For 6 crystals of space group I-4 that contain sulfur, maximum zone-centre phonon frequency without LO shift and shear modulus were calculated with PET-OMat-S+D3(BJ) in UPET. The table sums up what came out.

| crystal | max. phonon at Γ, no LO shift (cm⁻¹) | shear modulus (GPa) |
|---|---|---|
| LiGeBS4 | 666 | 23 |
| Ga4SeC2S | 691 | 64 |
| In4SeC2S | 605 | 36 |
| Al4SeC2S | 763 | 67 |
| ZnAgPS4 | 523 | 14 |
| YPS4 | 537 | 17 |

Of all the crystals listed, Al4SeC2S has the highest maximum zone-centre phonon frequency without LO shift (763 cm⁻¹) and ZnAgPS4 the lowest (523 cm⁻¹). In most cases a higher maximum zone-centre phonon frequency without LO shift goes along with a higher shear modulus. Compare LiGeBS4 with In4SeC2S: LiGeBS4 has the higher maximum zone-centre phonon frequency without LO shift, 666 cm⁻¹ against 605 cm⁻¹, and still its shear modulus is lower, 23 GPa against 36 GPa.